The following table brings together 9 point defects in crystals that contain barium, with maximum gap near the Fermi level and maximum atomic spin moment for each, as calculated with LDA in the program VASP.

```
crystal	crystal structure	defect	max. gap near the Fermi level (eV)	max. spin moment of an atom (μB)
Ba3ZrHf2O9	P4/mmm	V-doped, cell of 30 atoms	1.5	0.86
Ba2CaMoO6	I4/m	16.7% F	2.4	0.67
BaSrTiSnO6	Pmm2	O vacancy (next to 1 Ti), cell of 29 atoms	2.6	0.41
BaCaCl2F2	P4mm	Se-doped, cell of 24 atoms	2.7	0.41
BaTiO3	Amm2	Ti vacancy, +2.4% biaxial strain in the (001) plane, cell of 29 atoms	2.4	0.33
Ba2CaWO6	I4/m	Ba vacancy, cell of 29 atoms	2.9	0.23
BaSrS2O6	Pm	12.5% Bi	3.9	0.17
Ba3W2O9	R-3c	K-doped, cell of 28 atoms	3.5	0.14
Ba4ICl7	Pm	Cl vacancy (site 6 of 7), cell of 23 atoms	3.5	0.03
```

There is a general trend linking the two properties. Crystals whose maximum atomic spin moment is larger mostly have a maximum gap near the Fermi level that is smaller. The O vacancy in BaSrTiSnO6 and the Ti vacancy in BaTiO3 go against the tendency: the O vacancy in BaSrTiSnO6 has the larger maximum atomic spin moment of the two (0.41 μB against 0.33 μB), while its maximum gap near the Fermi level is larger (2.6 eV against 2.4 eV). At one end of the range stands V-doped Ba3ZrHf2O9, whose maximum atomic spin moment of 0.86 μB is the largest here. At the other end is the Cl vacancy in Ba4ICl7, with 0.03 μB.